Density of states near the Fermi level and defect formation energy of point defects in crystals that contain titanium

The table below gives calculated values of the density of states near the Fermi level and defect formation energy for 8 point defects in crystals that contain titanium. All calculations used PBEsol as implemented in SIESTA 5.4.2.

```
crystal   crystal structure                                                                                          defect  DOS within 0.4 eV of the Fermi level (states/eV per atom)  defect formation energy (eV)
HfTi2CN2                 Cm  N vacancy (next to 3 Hf and 3 Ti), −1.5% biaxial strain in the (11-20) plane, cell of 23 atoms                                                       0.33                         3.496
TiTaSiGe               Pmm2                                                             Ti-on-Ta antisite, cell of 32 atoms                                                       0.53                        -0.663
TiAs               P6_3/mmc                                                      As vacancy (site 2 of 2), cell of 31 atoms                                                       0.58                         3.836
TiSi                   Cmmm                    Si-on-Ti antisite, +0.8% biaxial strain in the (010) plane, cell of 32 atoms                                                       0.60                        -0.098
ZrTiH2                 Pmmm                                                                     H vacancy, cell of 31 atoms                                                       0.64                         1.359
Ti3Se4               P6_3/m                                                      Se vacancy (4-fold site), cell of 27 atoms                                                       0.68                         4.190
TiAl2                  Cmcm                                                                    Ti vacancy, cell of 35 atoms                                                       0.68                         2.228
TiMo              CsCl type                                                             Ti-on-Mo antisite, cell of 32 atoms                                                       1.44                         0.142
```

Among the crystals listed, the highest density of states near the Fermi level is found for the Ti-on-Mo antisite in TiMo, at 1.44 states/eV per atom, while the N vacancy in HfTi2CN2 has the lowest, at 0.33 states/eV per atom. No clear relation between defect formation energy and density of states near the Fermi level is apparent in this table. The defects are neutral, and their energies refer to atoms exchanged with the pure elements.